The table below lists the maximum atomic spin moment, distance to the site's neighbours and change in volume per atom of 12 point defects in crystals that contain zinc, all calculated with PBEsol in the unnamed code.

| crystal | crystal structure | defect | max. spin moment of an atom (μB) | mean distance to neighbours (Å) | change in volume (%) |
|---|---|---|---|---|---|
| TiZnO3 | R3c | As-doped, cell of 40 atoms | 0.3 | 2.40 | 5.0 |
| ZnGeN2 | Pna2_1 | Si-doped, cell of 32 atoms | 0.2 | 2.26 | 4.5 |
| ZnGeO3 | Pnma | P-doped, cell of 40 atoms | 0.3 | 2.26 | 4.3 |
| ZrZnN2 | P3m1 | Ge-doped, cell of 36 atoms | 0.2 | 2.53 | 3.0 |
| MgZn3Te4 | Pmm2 | Sb-doped, cell of 32 atoms | 0.2 | 3.01 | 2.7 |
| MnZnNi6 | P4/mmm | In-doped, cell of 32 atoms | 3.0 | 2.56 | 1.9 |
| ZnGa2O4 | spinel | Cu-doped, cell of 28 atoms | 0.6 | 1.97 | 0.0 |
| ZnS | P6_3mc | Ru-doped, cell of 48 atoms | 1.1 | 2.30 | -0.1 |
| MgZn2O3 | Cm | Cu-doped, cell of 36 atoms | 0.6 | 1.98 | -0.1 |
| ZnTe | wurtzite | Fe-doped, cell of 36 atoms | 3.1 | 2.58 | -0.2 |
| Cu2ZnSnSe4 | I-42m | Nb-doped, cell of 40 atoms | 0.5 | 2.47 | -0.6 |
| ZnAg2SnS4 | I-42m | V-doped, cell of 32 atoms | 0.9 | 2.22 | -2.1 |

Sorting the table by change in volume per atom shows that the maximum atomic spin moment mostly goes the other way, so a larger change in volume per atom tends to go with a smaller maximum atomic spin moment. An exception to this trend shows up with In-doped MnZnNi6 and Nb-doped Cu2ZnSnSe4. Although In-doped MnZnNi6 has the larger change in volume per atom of the two (1.9 % against -0.6 %), its maximum atomic spin moment is larger, at 3.0 μB against 0.5 μB. The same happens with As-doped TiZnO3 and Ge-doped ZrZnN2. Although As-doped TiZnO3 has the larger change in volume per atom of the two (5.0 % versus 3.0 %), its maximum atomic spin moment is larger, with 0.3 μB for As-doped TiZnO3 against 0.2 μB for Ge-doped ZrZnN2.